Using SIESTA with LDA, the density of states near the Fermi level and maximum atomic spin moment were calculated for 11 films with (010) faces. The table shows the results. Structures were not relaxed with the method used here but earlier, with PBE.

| crystal | crystal structure | film | DOS within 0.2 eV of the Fermi level (states/eV per atom) | max. spin moment of an atom (μB) |
|---|---|---|---|---|
| MnZnPd4(010) | P2_1/m | 6.2 Å | 0.41 | 4.3 |
| MnFe6Co(010) | – | 8 Å, Mn at the surface | 1.12 | 3.3 |
| Fe2CoPt(010) | Immm | 4.3 Å | 1.09 | 3.0 |
| Fe2CoNi(010) | Cm | 3.8 Å | 1.26 | 3.0 |
| NbMn(010) | – | 11 Å, Mn at the surface | 1.16 | 1.7 |
| Nb5V2Mn3(010) | – | 11 Å, V at the surface | 1.17 | 1.5 |
| Ni2AgAu(010) | C2/m | 5.5 Å | 1.52 | 0.6 |
| TiTaO4(010) | Cmmm | 13.6 Å | 0.52 | 0.5 |
| TiRuO4(010) | Cmmm | 6.7 Å | 0.78 | 0.5 |
| VBiN2F2(010) | Cmmm | 7.5 Å | 0.42 | 0.4 |
| Al6CoIr5(010) | Cmmm | 6.4 Å | 0.62 | 0.0 |

No clear connection between maximum atomic spin moment and density of states near the Fermi level appears among the crystals listed.